Values of maximum atomic spin moment and density of states near the Fermi level are given for 20 point defects in crystals that contain cobalt. They were obtained from PBEsol calculations run in VASP.

```
crystal     crystal structure                                           defect  max. spin moment of an atom (μB)  DOS within 0.4 eV of the Fermi level (states/eV per atom)
Fe2CoNiB4                  Pm                                           25% Cu                             0.000                                                       0.45
Al4CoNiPt2               Amm2  25% Cu, +1.5% biaxial strain in the (001) plane                             0.251                                                       0.45
Al4Co2AgRu               R-3m                       Au-doped, cell of 32 atoms                             0.369                                                       0.50
Al3CoNiRh                Immm              Co-on-Rh antisite, cell of 24 atoms                             0.413                                                       0.54
Fe9Co7                  Pm-3m                       Zn-doped, cell of 32 atoms                             2.663                                                       0.73
LaCo2P2                I4/mmm                                           25% Ni                             0.545                                                       0.80
Co3Cu2                  P-3m1                                         5.56% Ru                             1.614                                                       0.83
FeCoB                    Ima2                                            25% C                             1.899                                                       0.86
Fe2Co3Ni3               P-4m2                                         8.33% Al                             2.668                                                       0.89
Fe2CoNi                P4/mmm                                           25% Au                             2.554                                                       0.96
FeCoNiPt                 P2/m                                           25% Zn                             2.831                                                       0.99
AlCoNi                   P3m1              Ni-on-Co antisite, cell of 27 atoms                             1.044                                                       1.00
FeCo4Ni                  P3m1   25% Ga, +1% biaxial strain in the (0001) plane                             2.325                                                       1.01
Co                        hcp                                         4.17% Ge                             1.573                                                       1.03
FeCoNi                   I4mm                     Co vacancy, cell of 26 atoms                             2.554                                                       1.08
Co3Ni4Cu                 P3m1                                         6.25% Pd                             1.710                                                       1.13
Co3Ir                    Cmmm                                         4.17% Zn                             1.737                                                       1.32
Co2Ir               CdI2 type                     Co vacancy, cell of 26 atoms                             1.704                                                       1.37
TaNbCo4                 F-43m              Co-on-Ta antisite, cell of 24 atoms                             0.976                                                       1.44
CeCoSi                 P4/nmm              Co-on-Si antisite, cell of 24 atoms                             0.332                                                       2.60
```

Within this set, the maximum atomic spin moment gives no useful indication of the density of states near the Fermi level.